A table of density and volume per atom for crystals that contain titanium

The density and volume per atom given below for 7 crystals that contain titanium come from calculations with r2SCAN+D4 in VASP 6.6.1. Unlike the other columns, the mean atomic mass comes straight from the chemical formula and was not calculated.

| crystal | mean atomic mass (u) | density (g/cm³) | volume per atom (Å³) |
|---|---|---|---|
| TiC (rock salt) | 29.9 | 4.9 | 10.1 |
| TiN (rock salt) | 30.9 | 5.4 | 9.4 |
| TiAl3 (I4/mmm) | 32.2 | 3.5 | 15.5 |
| TiSi (Cmmm) | 38.0 | 4.3 | 14.5 |
| TiSe (zinc blende) | 63.4 | 4.5 | 23.2 |
| Ti3In (Fm-3m) | 64.6 | 6.0 | 17.9 |
| TiTe (zinc blende) | 87.7 | 4.9 | 29.8 |

TiTe stands out with the largest volume per atom, 29.8 Å³, whereas the smallest value, 9.4 Å³, is found for TiN. There is a general tendency for the volume per atom to be larger where the mean atomic mass is higher. TiN and TiC go against this tendency: with a mean atomic mass of 30.9 u, TiN exceeds TiC (29.9 u) in this respect, yet its volume per atom, 9.4 Å³, is smaller than that of TiC, 10.1 Å³.